**Calculated density of states near the Fermi level and net spin moment per atom of crystals of space group P-6m2**

Using VASP 6.6.1 at the LAK level, I obtained the density of states near the Fermi level and net spin moment per atom for 8 crystals of space group P-6m2, as tabulated below. All structures were relaxed with r2SCAN prior to the calculations reported here. Note on the mass column: these values follow from the formulas and were not computed.

| crystal | DOS within 0.2 eV of the Fermi level (states/eV per atom) | net moment per atom (μB) | mean atomic mass (u) |
|---|---|---|---|
| NiAg9 | 0.381 | 0.1 | 102.95 |
| Co6NiPt | 0.551 | 1.5 | 75.92 |
| Ta2Nb2CrN5 | 0.218 | 0.1 | 66.97 |
| Co6NiAg | 0.477 | 1.5 | 65.02 |
| NiCu9 | 0.379 | 0.0 | 63.06 |
| Fe9Ni | 1.007 | 2.5 | 56.13 |
| Fe4AsC2Cl | 0.514 | 1.0 | 44.72 |
| Mn4AsC2Cl | 0.470 | 1.4 | 44.27 |

Crystals with a higher density of states near the Fermi level tend to have a larger net spin moment per atom as well. Compare NiCu9 and Ta2Nb2CrN5. The density of states near the Fermi level of NiCu9 is higher (0.379 states/eV per atom against 0.218 states/eV per atom), but its net spin moment per atom is smaller (0.0 μB against 0.1 μB), contrary to the tendency. In terms of density of states near the Fermi level, Fe9Ni (1.007 states/eV per atom) and Ta2Nb2CrN5 (0.218 states/eV per atom) mark the two ends of the set.